Table of density of states near the Fermi level and Fermi velocity for crystals that contain silver

The following 17 crystals that contain silver are shown with density of states near the Fermi level and Fermi velocity. The calculations used PBE and were run in FLEUR MaX-R8.1. The structures were relaxed with PBEsol before these calculations. The mean atomic mass is fixed by the formula. It is not an output of the calculations.

| crystal | structure | DOS within 0.2 eV of the Fermi level (states/eV per atom) | mean Fermi velocity (×10⁵ m/s) | mean atomic mass (u) |
|---|---|---|---|---|
| Ti3Ag | Cu3Au type | 1.783 | 1.5 | 62.87 |
| Co2AgW | P4/mmm | 1.307 | 2.1 | 102.39 |
| Co3Ag | Pmmm | 1.092 | 2.8 | 71.17 |
| Co2AgIr | Pmm2 | 1.035 | 2.6 | 104.49 |
| CoCuAg2 | Pmm2 | 0.935 | 2.7 | 84.55 |
| AgMo | Pmma | 0.820 | 3.9 | 101.91 |
| TiCoAg2 | P4mm | 0.649 | 3.4 | 80.64 |
| TiAl2Ag | P-6m2 | 0.463 | 3.9 | 52.43 |
| AgS | C2/c | 0.361 | 5.9 | 69.97 |
| AlAg | I4_1/amd | 0.352 | 10.1 | 67.43 |
| Cu2AgPt | P2/m | 0.342 | 7.3 | 107.51 |
| Al3Ag | I4/mmm | 0.339 | 12.8 | 47.20 |
| InAgAuSn | P3m1 | 0.327 | 10.6 | 134.59 |
| InCuAg2 | P4/mmm | 0.287 | 11.6 | 98.53 |
| Ag3Sb | Cu3Au type | 0.287 | 10.6 | 111.34 |
| AgAu | NiAs type | 0.273 | 8.2 | 152.42 |
| InAgPt2 | P4/mmm | 0.251 | 6.0 | 153.21 |

Most pairs of crystals follow one pattern. The one with the higher density of states near the Fermi level has the lower Fermi velocity. An exception is Al3Ag. It has a higher density of states near the Fermi level than InAgPt2 (0.339 states/eV per atom and 0.251 states/eV per atom), yet a higher Fermi velocity (12.8 ×10⁵ m/s and 6.0 ×10⁵ m/s). Cu2AgPt and Al3Ag have nearly the same density of states near the Fermi level, 0.342 states/eV per atom and 0.339 states/eV per atom. Their Fermi velocity differs clearly, 7.3 ×10⁵ m/s against 12.8 ×10⁵ m/s.